# Maximum gap near the Fermi level and maximum atomic spin moment calculated for point defects in crystals that contain sulfur

The table below gives the maximum gap near the Fermi level and maximum atomic spin moment for 10 point defects in crystals that contain sulfur. All values were obtained from HSE06 calculations carried out in VASP 6.6.1. The structures entering the calculations were taken from an earlier relaxation with r2SCAN.

```json
[
  {"crystal": "HfSn3S8", "crystal structure": "R-3m", "defect": "Bi-doped, cell of 48 atoms", "max. gap near the Fermi level (eV)": 0.410, "max. spin moment of an atom (μB)": 0.1},
  {"crystal": "Cd5HgSe5S", "crystal structure": "R3", "defect": "Sb-doped, cell of 48 atoms", "max. gap near the Fermi level (eV)": 0.766, "max. spin moment of an atom (μB)": 0.4},
  {"crystal": "Sn4Se3S5", "crystal structure": "R3m", "defect": "Al-doped, cell of 24 atoms", "max. gap near the Fermi level (eV)": 0.924, "max. spin moment of an atom (μB)": 0.2},
  {"crystal": "CdS", "crystal structure": "wurtzite", "defect": "Cd interstitial, cell of 37 atoms", "max. gap near the Fermi level (eV)": 1.150, "max. spin moment of an atom (μB)": 0.0},
  {"crystal": "ZnCd5Se2S4", "crystal structure": "Cm", "defect": "Cd vacancy (site 2 of 5), cell of 23 atoms", "max. gap near the Fermi level (eV)": 1.298, "max. spin moment of an atom (μB)": 0.4},
  {"crystal": "Cd3Se2S", "crystal structure": "Cm", "defect": "Cd vacancy (site 1 of 6), cell of 35 atoms", "max. gap near the Fermi level (eV)": 1.347, "max. spin moment of an atom (μB)": 0.3},
  {"crystal": "ZnS", "crystal structure": "P6_3mc", "defect": "Rh-doped, cell of 32 atoms", "max. gap near the Fermi level (eV)": 1.617, "max. spin moment of an atom (μB)": 1.9},
  {"crystal": "Li3SbS3", "crystal structure": "R-3", "defect": "Mg-doped, cell of 28 atoms", "max. gap near the Fermi level (eV)": 2.083, "max. spin moment of an atom (μB)": 0.2},
  {"crystal": "CuCSN", "crystal structure": "R3m", "defect": "25% Co", "max. gap near the Fermi level (eV)": 2.873, "max. spin moment of an atom (μB)": 1.8},
  {"crystal": "SiS2", "crystal structure": "I-42d", "defect": "Cu-doped, cell of 24 atoms", "max. gap near the Fermi level (eV)": 3.100, "max. spin moment of an atom (μB)": 0.1}
]
```

Of all entries, the maximum gap near the Fermi level is largest for Cu-doped SiS2, at 3.100 eV, and smallest for Bi-doped HfSn3S8, at 0.410 eV. We find no evident connection between the maximum gap near the Fermi level and the maximum atomic spin moment for this set of crystals. A mean maximum gap near the Fermi level of 1.084 eV is found for the 4 crystals that contain selenium, and one of 1.872 eV for all others.